Calculated values of the maximum gap near the Fermi level and change in volume per atom follow for 8 point defects in crystals that contain tellurium. The method is PBE, and the program is GPAW.

| crystal | crystal structure | defect | max. gap near the Fermi level (eV) | change in volume (%) |
|---|---|---|---|---|
| ZnTe | zinc blende | 25% As | 1.13 | -6.1 |
| Mg2Zn2TeSe3 | Fmm2 | 25% Ga | 0.92 | 2.6 |
| ZnCdTeSe | R3m | As-doped, cell of 28 atoms | 0.66 | -0.1 |
| Zn2TeSe | P3m1 | 12.5% Al | 0.64 | 2.2 |
| Zn4Cd4Te7Se | Pm | 25% Al | 0.59 | 2.3 |
| Cd4TeSe2S | Pmm2 | 25% P | 0.41 | -1.8 |
| GeSn2Te2Se | Cm | 12.5% I | 0.25 | 1.2 |
| SnPb2TeS2 | P3m1 | Bi-doped, cell of 24 atoms | 0.21 | 2.2 |

The largest change in volume per atom belongs to Mg2Zn2TeSe3 with 25% Ga (2.6 %), the smallest change in volume per atom to ZnTe with 25% As (-6.1 %). The change in volume per atom does not follow the maximum gap near the Fermi level in any evident way in this table.